Calculations with LDA in FLEUR gave the density of states near the Fermi level and Fermi velocity shown here. The table contains 9 crystals of four elements. The structures used here come from an earlier relaxation with PBEsol. Unlike the other columns, the mean atomic mass is fixed by the formula.

```json
[
  {"crystal": "HfWCN", "structure": "P3m1", "mean atomic mass (u)": 97.1, "DOS within 0.2 eV of the Fermi level (states/eV per atom)": 0.36, "mean Fermi velocity (×10⁵ m/s)": 3.7},
  {"crystal": "GaInSbAs", "structure": "C2/m", "mean atomic mass (u)": 95.3, "DOS within 0.2 eV of the Fermi level (states/eV per atom)": 0.38, "mean Fermi velocity (×10⁵ m/s)": 10.3},
  {"crystal": "TaMoCN", "structure": "R3m", "mean atomic mass (u)": 75.7, "DOS within 0.2 eV of the Fermi level (states/eV per atom)": 0.35, "mean Fermi velocity (×10⁵ m/s)": 5.7},
  {"crystal": "HfTiSiC", "structure": "R3m", "mean atomic mass (u)": 66.6, "DOS within 0.2 eV of the Fermi level (states/eV per atom)": 0.39, "mean Fermi velocity (×10⁵ m/s)": 4.8},
  {"crystal": "TiTaRuW", "structure": "F-43m", "mean atomic mass (u)": 128.4, "DOS within 0.2 eV of the Fermi level (states/eV per atom)": 0.55, "mean Fermi velocity (×10⁵ m/s)": 4.7},
  {"crystal": "LiMgPtSn", "structure": "F-43m", "mean atomic mass (u)": 86.3, "DOS within 0.2 eV of the Fermi level (states/eV per atom)": 0.27, "mean Fermi velocity (×10⁵ m/s)": 9.7},
  {"crystal": "TiAlPtW", "structure": "P4mm", "mean atomic mass (u)": 113.4, "DOS within 0.2 eV of the Fermi level (states/eV per atom)": 0.78, "mean Fermi velocity (×10⁵ m/s)": 3.4},
  {"crystal": "AlNiRuMo", "structure": "P4mm", "mean atomic mass (u)": 70.7, "DOS within 0.2 eV of the Fermi level (states/eV per atom)": 0.73, "mean Fermi velocity (×10⁵ m/s)": 3.7},
  {"crystal": "HfTiCN", "structure": "P4/mmm", "mean atomic mass (u)": 63.1, "DOS within 0.2 eV of the Fermi level (states/eV per atom)": 0.29, "mean Fermi velocity (×10⁵ m/s)": 6.8}
]
```

A higher density of states near the Fermi level tends to go with a lower Fermi velocity. The rule does not hold for every pair. Against the trend, the Fermi velocity of GaInSbAs is higher than that of TaMoCN, at 10.3 ×10⁵ m/s against 5.7 ×10⁵ m/s. This holds although the density of states near the Fermi level of GaInSbAs is higher, at 0.38 states/eV per atom against 0.35 states/eV per atom.

Likewise, HfTiSiC runs against the tendency when compared with HfWCN. Its density of states near the Fermi level of 0.39 states/eV per atom is higher than the 0.36 states/eV per atom of HfWCN. Its Fermi velocity of 4.8 ×10⁵ m/s is higher than the 3.7 ×10⁵ m/s of HfWCN. The density of states near the Fermi level ranges from 0.27 states/eV per atom for LiMgPtSn to 0.78 states/eV per atom for TiAlPtW. The 4 crystals that contain carbon have a mean density of states near the Fermi level of 0.35 states/eV per atom. The other crystals have a mean of 0.54 states/eV per atom.